### Table of density, maximum zone-centre phonon frequency without LO shift, longitudinal speed of sound and Poisson's ratio: crystals of three elements

For 11 crystals of three elements, the following table gives the density, maximum zone-centre phonon frequency without LO shift, longitudinal speed of sound and Poisson's ratio. All values were calculated with PET-OMAD-S, using UPET.

| crystal | structure | density (g/cm³) | max. phonon at Γ, no LO shift (cm⁻¹) | longitudinal speed of sound (km/s) | Poisson's ratio |
|---|---|---|---|---|---|
| HfSi7C8 | Pm | 4.4 | 885 | 8.965 | 0.25 |
| SrMoO4 | I4_1/a | 4.8 | 872 | 4.853 | 0.30 |
| HfAlC2 | P4/mmm | 8.5 | 687 | 6.505 | 0.28 |
| YSc2N3 | C2/m | 5.0 | 642 | 8.667 | 0.20 |
| Ba2HfO4 | I4/mmm | 7.5 | 525 | 5.087 | 0.28 |
| NbWSi4 | P4/mmm | 7.8 | 396 | 6.870 | 0.21 |
| Zn2PbN2 | P-3m1 | 8.9 | 393 | 4.523 | 0.31 |
| Ga3As2P | I-4m2 | 5.0 | 341 | 4.917 | 0.26 |
| GaIn3P4 | P-4m2 | 4.7 | 337 | 4.927 | 0.29 |
| Ti2NbAl5 | P4/mmm | 4.3 | 327 | 6.886 | 0.23 |
| Mg3Se2S | Imm2 | 2.9 | 324 | 4.757 | 0.38 |

No crystal in the table exceeds Mg3Se2S in Poisson's ratio, which reaches 0.38 there, and none falls below YSc2N3, at 0.20. There is a tendency for longitudinal speed of sound and Poisson's ratio to run in opposite directions: a higher longitudinal speed of sound generally comes with a lower Poisson's ratio. Not every pair fits, however. For HfSi7C8 and NbWSi4 the longitudinal speed of sound is 8.965 km/s and 6.870 km/s, and the Poisson's ratio is 0.25 and 0.21, so the higher longitudinal speed of sound here goes with the higher Poisson's ratio.